## Maximum gap near the Fermi level and maximum shift of a host atom of point defects in crystals that contain zinc, calculated values

The following table gives maximum gap near the Fermi level and maximum shift of a host atom for 8 point defects in crystals that contain zinc. The values were obtained from PBEsol calculations performed with VASP.

| crystal | crystal structure | defect | max. gap near the Fermi level (eV) | max. shift of a host atom (Å) |
|---|---|---|---|---|
| Mg2Zn3O5 | I-4m2 | Mg-on-Zn antisite (site 1 of 2), cell of 50 atoms | 1.434 | 0.02 |
| Zn5Se2S3 | R3m | Se-on-S antisite (site 2 of 3), cell of 30 atoms | 1.443 | 0.09 |
| Zn3BeS4 | R3m | Zn-on-Be antisite, cell of 32 atoms | 2.495 | 0.16 |
| MgZnO2 | P3m1 | O vacancy (next to 1 Mg and 3 Zn), −4.5% biaxial strain in the (0001) plane, cell of 35 atoms | 2.302 | 0.27 |
| Mg3ZnO4 | Pmmm | O vacancy (site 2 of 3), cell of 31 atoms | 2.586 | 0.28 |
| Zn3BeO4 | I-42m | O vacancy, cell of 31 atoms | 1.629 | 0.36 |
| ZnS | R3m | S vacancy (site 4 of 4), cell of 31 atoms | 1.707 | 0.55 |
| ZnO | zinc blende | O interstitial, cell of 33 atoms | 0.457 | 0.71 |

Of all entries, the maximum gap near the Fermi level is largest for the O vacancy in Mg3ZnO4, at 2.586 eV, and smallest for the O interstitial in ZnO, at 0.457 eV. For these crystals, maximum gap near the Fermi level and maximum shift of a host atom vary largely independently of one another.